### Computed bulk modulus, volume per atom and density for elemental crystals

In this section I turn to 13 elemental crystals. Their bulk modulus, volume per atom and density, as listed below, come from calculations with rVV10 that I carried out in VASP.

```
crystal  structure  bulk modulus (GPa)  volume per atom (Å³)  density (g/cm³)
K              bcc                   4                 67.76            0.958
Na             bcc                   9                 34.74            1.099
Li             fcc                  15                 19.61            0.588
Sn         diamond                  35                 37.43            5.267
Al             fcc                  79                 16.36            2.738
Si         diamond                  87                 20.63            2.261
Ag             fcc                  93                 18.15            9.870
Au             fcc                 131                 18.67           17.523
Cu             fcc                 137                 12.18            8.665
Pd             fcc                 162                 15.76           11.210
Ni             fcc                 191                 11.07            8.806
Pt             fcc                 226                 16.28           19.903
Re             fcc                 350                 15.42           20.048
```

A higher density goes, in most cases, with a higher bulk modulus. A counterexample: Au (density 17.523 g/cm³, bulk modulus 131 GPa) and Ni (density 8.806 g/cm³, bulk modulus 191 GPa). The density of Au is higher, yet its bulk modulus is lower. I find another exception in Sn and Si. With a density of 5.267 g/cm³, Sn exceeds Si (2.261 g/cm³), but the bulk modulus of Sn, 35 GPa, is lower than the 87 GPa found for Si. No crystal in the table exceeds Re in bulk modulus (350 GPa), and none falls below K (4 GPa). The 9 crystals that have the fcc structure have a mean bulk modulus of 154 GPa, the others one of 34 GPa.